Let us work through a set of 12 crystals that contain tin. Their longitudinal speed of sound, bulk modulus and Debye temperature were calculated with SevenNet 0.13.0 at the SevenNet-l3i5 level and are listed below.

```
crystal               structure  longitudinal speed of sound (km/s)  bulk modulus (GPa)  elastic Debye temperature (K)
BaSnO3         cubic perovskite                                 6.1                 139                            488
Si5Sn                    Cmc2_1                                 5.7                  62                            347
In4Si2GeSnO14                Cm                                 5.7                 112                            412
FeCoSn2                    P2_1                                 4.6                 144                            261
Ta3Nb3HgSn                   R3                                 4.3                 175                            223
Ni4CuAuSn2                 Amm2                                 4.1                 139                            233
CoNi2Sn2S2                 C2/m                                 3.9                  72                            252
Ge3Sn                     P-4m2                                 3.9                  56                            211
Pt3Sn                Cu3Au type                                 3.8                 195                            206
GeSnTe2                  P4/mmm                                 3.7                  46                            226
NiCu4Au3Sn4                Amm2                                 3.4                  98                            173
Ge2SnPb                     R3m                                 3.2                  48                            144
```

There is a clear tendency here: where the Debye temperature is higher, the longitudinal speed of sound is usually higher too. An exception appears with CoNi2Sn2S2 and Ta3Nb3HgSn. Although CoNi2Sn2S2 has the higher Debye temperature (252 K against 223 K), its longitudinal speed of sound of 3.9 km/s is lower than the 4.3 km/s of Ta3Nb3HgSn. Reading down the longitudinal speed of sound column, BaSnO3 has the highest value at 6.1 km/s, and Ge2SnPb has the lowest at 3.2 km/s.